# Table of mean nearest-neighbour distance and surface energy: films with (11-20) faces that contain rhodium

Listed below are 6 films with (11-20) faces that contain rhodium with their mean nearest-neighbour distance and surface energy. All values were calculated with MACE-MPA-0, using MACE.

```
crystal        crystal structure   film  mean nearest-neighbour distance (Å)  surface energy (J/m²)
RhRu(11-20)                 R-3m  8.1 Å                                2.626                    2.7
Rh2Ir(11-20)           CdI2 type  4.1 Å                                2.602                    2.5
LiRh(11-20)              WC type  5.3 Å                                2.577                    1.5
CoRh(11-20)                 R-3m  7.8 Å                                2.516                    2.3
Al3Rh(11-20)               P-6m2  4.4 Å                                2.514                    1.4
RhAgO2(11-20)               R-3m  6.2 Å                                2.020                    1.1
```

As a rule, though with exceptions, a crystal with a higher surface energy here also has a larger mean nearest-neighbour distance. One exception: CoRh(11-20) has a higher surface energy than LiRh(11-20), 2.3 J/m² against 1.5 J/m², but a smaller mean nearest-neighbour distance, 2.516 Å against 2.577 Å. The smallest mean nearest-neighbour distance is that of RhAgO2(11-20), 2.020 Å. The largest is that of RhRu(11-20), 2.626 Å.